Here you find 9 crystals that contain molybdenum with their maximum zone-centre phonon frequency without LO shift and minimum optical phonon frequency, all calculated with PET-OMat-S using UPET.

```
crystal,"max. phonon at Γ, no LO shift (cm⁻¹)",min. optical phonon at Γ (cm⁻¹)
MoGe2 (I4/mmm),242.02,173.66
GaFeMo (I4mm),255.74,175.55
Co6WMo (P-6m2),291.98,119.64
ZrTi2MoSi4 (Pmmm),403.61,-123.62
CoMoSi4 (R-3m),404.82,144.89
W2MoSi5Ge (Cm),413.38,128.06
Ti4MoN3 (P6_3/mmc),564.56,-59.22
HfNbMo2C2 (P3m1),624.01,55.66
CrMoO6 (P4/mmm),675.37,-268.70
```

The minimum optical phonon frequency ranges from -268.70 cm⁻¹ for CrMoO6 up to 175.55 cm⁻¹ for GaFeMo. In most cases, the crystals whose maximum zone-centre phonon frequency without LO shift is higher are those whose minimum optical phonon frequency is lower. Among the exceptions I count CoMoSi4 and Co6WMo. Here the crystal with the higher maximum zone-centre phonon frequency without LO shift, CoMoSi4 (404.82 cm⁻¹ against 291.98 cm⁻¹), has the higher minimum optical phonon frequency (144.89 cm⁻¹ against 119.64 cm⁻¹). I find ZrTi2MoSi4 and CoMoSi4 nearly matched in maximum zone-centre phonon frequency without LO shift (403.61 cm⁻¹, 404.82 cm⁻¹), while their minimum optical phonon frequency values (-123.62 cm⁻¹, 144.89 cm⁻¹) are clearly different.

Imaginary phonon frequencies appear in the table as negative values. Whenever one turns up, we can conclude that the structure is not stable in this form.